Calculated transverse speed of sound, density and Poisson's ratio for crystals that contain indium

Here you find 10 crystals that contain indium, each with its transverse speed of sound, density and Poisson's ratio. These numbers come from PET-OMAD-S calculations run in UPET.

| crystal | structure | transverse speed of sound (km/s) | density (g/cm³) | Poisson's ratio |
|---|---|---|---|---|
| Al3In2Sb2N3 | Cm | 2.517 | 5.39 | 0.332 |
| YGa4InN6 | Cm | 3.237 | 6.04 | 0.317 |
| In3CuSb2Te2 | P-4m2 | 1.815 | 5.86 | 0.312 |
| Al2GaIn3N6 | P31m | 3.435 | 5.84 | 0.307 |
| AlIn4Sb2As3 | R3m | 2.084 | 5.35 | 0.297 |
| AlGa3InAs5 | R3m | 2.545 | 5.05 | 0.273 |
| ScAlIn2N4 | Cmmm | 4.047 | 6.60 | 0.270 |
| YSc2AlGaIn3N8 | Cm | 3.919 | 6.59 | 0.267 |
| K2AlInTe4 | I-42m | 1.617 | 4.71 | 0.235 |
| Lu3InN4 | I4/mmm | 3.316 | 11.36 | 0.122 |

- Of all crystals here, K2AlInTe4 comes out with the lowest density, 4.71 g/cm³. At the other end is Lu3InN4, with 11.36 g/cm³.
- In most cases, the crystal with the higher transverse speed of sound also has the higher density.
- An exception: AlGa3InAs5 has a transverse speed of sound of 2.545 km/s and In3CuSb2Te2 one of 1.815 km/s, so the transverse speed of sound of AlGa3InAs5 is higher. Even so, the density of AlGa3InAs5 (5.05 g/cm³) is lower than that of In3CuSb2Te2 (5.86 g/cm³).
- Among the entries, 7 crystals contain aluminium. Their density averages 5.65 g/cm³, and that of the other crystals 7.75 g/cm³.